## Calculated band gaps of crystals of two elements

Calculations with HSE06 in the unnamed plane-wave code give the band gaps of the 7 crystals of two elements shown in the table. Mean atomic masses derive from the formulas, not from the calculations.

| crystal | structure | mean atomic mass (u) | band gap (eV) |
|---|---|---|---|
| LaS | rock salt | 85 | 0.00 |
| Rb2S | antifluorite | 68 | 2.90 |
| ZnS | rock salt | 49 | 0.75 |
| CuO | C2/c | 40 | 0.00 |
| K2S | antifluorite | 37 | 3.33 |
| Na2S | antifluorite | 26 | 3.51 |
| Na2O | antifluorite | 21 | 3.37 |

In the series Na2S 3.51 eV, K2S 3.33 eV, Rb2S 2.90 eV, where one element moves down a group of the periodic table, the band gap falls at each step. The band gap broadly runs against the mean atomic mass: crystals whose mean atomic mass is higher mostly have a smaller band gap. Rb2S departs from this: its mean atomic mass is higher than that of CuO (68 u against 40 u), yet its band gap is larger (2.90 eV against 0.00 eV).